This section records the band gap and lattice parameter c calculated for 6 crystals of space group C222 that contain silicon. All values came from rSCAN calculations carried out in VASP.

| crystal | band gap (eV) | c (Å) |
|---|---|---|
| TiSi2O6 | 4.6 | 5.80 |
| Si2SnO6 | 4.0 | 5.85 |
| Si2CO6 | 6.7 | 5.24 |
| Ta2NbSi6 | 0.0 | 6.56 |
| Si2GeO6 | 5.3 | 5.66 |
| HfSi2O6 | 5.5 | 5.96 |

The lattice parameter c and the band gap generally moved in opposite directions: a larger lattice parameter c mostly went with a smaller band gap. One exception was HfSi2O6, whose lattice parameter c of 5.96 Å was larger than the 5.80 Å of TiSi2O6, while its band gap, 5.5 eV, was larger than that of TiSi2O6, 4.6 eV. No crystal in the table exceeded Ta2NbSi6 in lattice parameter c (6.56 Å), and none fell below Si2CO6 (5.24 Å).